## Computed defect formation energy and gap between filled and empty levels of selenium vacancies

The table below lists 8 selenium vacancies with their defect formation energy and gap between filled and empty levels, all calculated with PBE+D3(BJ) in ABINIT.

```
crystal      crystal structure                                                defect  defect formation energy (eV)  gap between filled and empty levels (eV)
SnSeS                     P3m1            Se vacancy (site 2 of 2), cell of 23 atoms                         1.284                                     0.000
Se5S                        C2            Se vacancy (site 3 of 3), cell of 35 atoms                         1.322                                     0.000
Sb2Te2Se                  R-3m                          Se vacancy, cell of 34 atoms                         2.086                                     0.000
GeSn2Se6                  C2/m  Se vacancy (next to 1 Ge and 2 Sn), cell of 26 atoms                         0.987                                     0.000
BiSbTe2Se                   Cm            Se vacancy (3-fold site), cell of 29 atoms                         1.758                                     0.195
BiSb3Te3Se3                 Cm  Se vacancy (next to 2 Bi and 4 Sb), cell of 29 atoms                         2.026                                     0.195
Al4Se3S                   P3m1            Se vacancy (site 3 of 3), cell of 31 atoms                         3.265                                     0.721
Al4SeS3                   P3m1                          Se vacancy, cell of 31 atoms                         2.904                                     0.903
```

For the defect formation energy, the range runs from 0.987 eV for the Se vacancy in GeSn2Se6 up to 3.265 eV for the Se vacancy in Al4Se3S. On the whole, the gap between filled and empty levels goes up with the defect formation energy: where the defect formation energy is higher, the gap between filled and empty levels is mostly larger too. For the Se vacancy in Sb2Te2Se against the Se vacancy in BiSbTe2Se it works the other way: the higher defect formation energy belongs to the Se vacancy in Sb2Te2Se (2.086 eV against 1.758 eV), but the gap between filled and empty levels of the Se vacancy in Sb2Te2Se is smaller (0.000 eV against 0.195 eV). The energies below are for neutral defects, with the pure elements as the reference for atoms added or removed.